## Calculated longitudinal speed of sound, transverse speed of sound and density for crystals that contain tin

The table below covers 19 crystals that contain tin. Its columns give the longitudinal speed of sound, transverse speed of sound and density. None of these values was measured. They come from MACE-MPA-0 calculations in MACE. Unlike the other columns, the mean atomic mass depends only on the formula.

| crystal | structure | longitudinal speed of sound (km/s) | transverse speed of sound (km/s) | density (g/cm³) | mean atomic mass (u) |
|---|---|---|---|---|---|
| Si5SnC6 | R3 | 9.59 | 5.77 | 4.01 | 27.60 |
| HfSiGeSnO8 | Pmmm | 7.11 | 3.97 | 6.68 | 43.83 |
| HfGeSn2O8 | Immm | 6.42 | 3.52 | 7.15 | 51.38 |
| Zn3Al2SnO8 | Cm | 6.78 | 3.35 | 5.29 | 35.49 |
| ZrHfSn2O8 | P2 | 5.93 | 3.15 | 7.04 | 52.93 |
| Ba2Zr3SnO9 | P4/mmm | 6.24 | 3.06 | 5.91 | 54.07 |
| GaSnBO4 | Pnma | 4.98 | 2.80 | 4.93 | 37.61 |
| Mn2CdSnO6 | R3 | 6.05 | 2.79 | 6.03 | 43.70 |
| Ni5Sn | R32 | 5.22 | 2.58 | 9.31 | 68.70 |
| Na2SnO3 | Cmcm | 4.71 | 2.51 | 3.83 | 35.45 |
| RuOs3GeSn3 | P1 | 4.43 | 2.35 | 13.64 | 137.56 |
| Nb8Sn | I4/mmm | 5.02 | 2.04 | 8.53 | 95.77 |
| Ge4SnPb | P2_1 | 3.65 | 1.98 | 6.11 | 102.74 |
| Ni2Pd4Sn3 | Amm2 | 4.24 | 1.89 | 10.14 | 99.91 |
| Cu5AgSn2 | Pm | 3.84 | 1.74 | 9.01 | 82.88 |
| Ge7Sn2C3 | P3m1 | 3.67 | 1.68 | 5.61 | 65.16 |
| MgSn5O6 | Cm | 3.31 | 1.57 | 5.27 | 59.49 |
| CdSnAs2 | P-4m2 | 3.43 | 1.52 | 5.35 | 95.24 |
| CuAu3Sn4 | C2/m | 3.05 | 1.30 | 10.30 | 141.16 |

Crystals with a higher longitudinal speed of sound tend to have a higher transverse speed of sound as well. The tendency does not always hold. For Ni5Sn the longitudinal speed of sound is 5.22 km/s, for GaSnBO4 it is 4.98 km/s. The transverse speed of sound of Ni5Sn is 2.58 km/s, which is lower than the 2.80 km/s of GaSnBO4. Compare Nb8Sn with Na2SnO3 as well. For Nb8Sn, the longitudinal speed of sound is higher: 5.02 km/s against 4.71 km/s. The transverse speed of sound of Nb8Sn is lower all the same, with 2.04 km/s against 2.51 km/s. Among the crystals that contain hafnium, 3 in all, the mean transverse speed of sound is 3.55 km/s. Among the others it is 2.43 km/s. Si5SnC6 has the highest transverse speed of sound in the table, at 5.77 km/s. CuAu3Sn4 has the lowest transverse speed of sound, at 1.30 km/s.